Band gap and mean nearest-neighbour distance of crystals that contain fluorine

Calculated band gap and mean nearest-neighbour distance for 13 crystals that contain fluorine. Method PW91, program GPAW. Mean atomic mass is not a calculated result. It follows from the formula.

```
crystal                    band gap (eV)  mean atomic mass (u)  mean nearest-neighbour distance (Å)
Na2HF (P4/mmm)                     3.622                 16.50                                 2.36
VF2 (rutile)                       0.775                 29.65                                 2.09
CoF2 (rutile)                      0.482                 32.31                                 2.02
ZrNiF6 (Fm-3m)                     1.715                 32.99                                 2.01
K2PdF4 (I4/mmm)                    0.000                 37.23                                 2.27
Sc2BiF9 (Cmmm)                     4.542                 39.16                                 2.06
LaH2F (P6/mmm)                     2.479                 39.98                                 2.37
SrCdF4 (P4/mmm)                    3.965                 46.00                                 2.42
BaSrF4 (P4/mmm)                    6.524                 50.16                                 2.59
BaAgF3 (cubic perovskite)          0.250                 60.44                                 2.47
TlF3 (R-3c)                        1.846                 65.34                                 2.19
HgF2 (fluorite)                    1.083                 79.53                                 2.44
PbClF (P4/nmm)                     3.418                 87.22                                 2.74
```

Crystals with a higher mean atomic mass mostly have a larger mean nearest-neighbour distance as well. Sc2BiF9 and Na2HF go against the trend. Mean atomic mass: 39.16 u and 16.50 u. Mean nearest-neighbour distance: 2.06 Å and 2.36 Å, so the mean nearest-neighbour distance of Sc2BiF9 is smaller. One more deviation concerns TlF3 and LaH2F. Of the two, TlF3 has the higher mean atomic mass, 65.34 u to 39.98 u. Its mean nearest-neighbour distance (2.19 Å) is nevertheless smaller than that of LaH2F (2.37 Å).